## Calculated minimum optical phonon frequency and density for crystals of three elements

The table below covers 7 crystals of three elements. Its columns give the minimum optical phonon frequency and density. None of these values was measured. They come from MACE-MPA-0+D3(BJ) calculations in MACE 0.3.16.

```
crystal  structure  min. optical phonon at Γ (cm⁻¹)  density (g/cm³)
NaSbO3      P4/mbm                            93.24              5.5
LiAgCl2       R-3m                            72.84              4.1
InCu3O2         P2                            20.51              6.4
In2Se2S       P3m1                           -41.42              5.6
W2TeSe3       C2/m                            19.11              9.3
NaCrO2        R-3m                           181.80              4.2
ScAlO3         R3m                           114.25              3.6
```

Of all crystals here, W2TeSe3 has the highest density: 9.3 g/cm³. ScAlO3 has the lowest density: 3.6 g/cm³. The minimum optical phonon frequency and the density mostly move in opposite directions here. Where the minimum optical phonon frequency is higher, the density is usually lower. Take NaSbO3 and LiAgCl2. The minimum optical phonon frequency of NaSbO3 is higher, 93.24 cm⁻¹ against 72.84 cm⁻¹. But its density is higher, 5.5 g/cm³ against 4.1 g/cm³.

How should we read a negative phonon frequency? By convention it marks an imaginary frequency. So a negative entry in this table means the structure is unstable in its present form.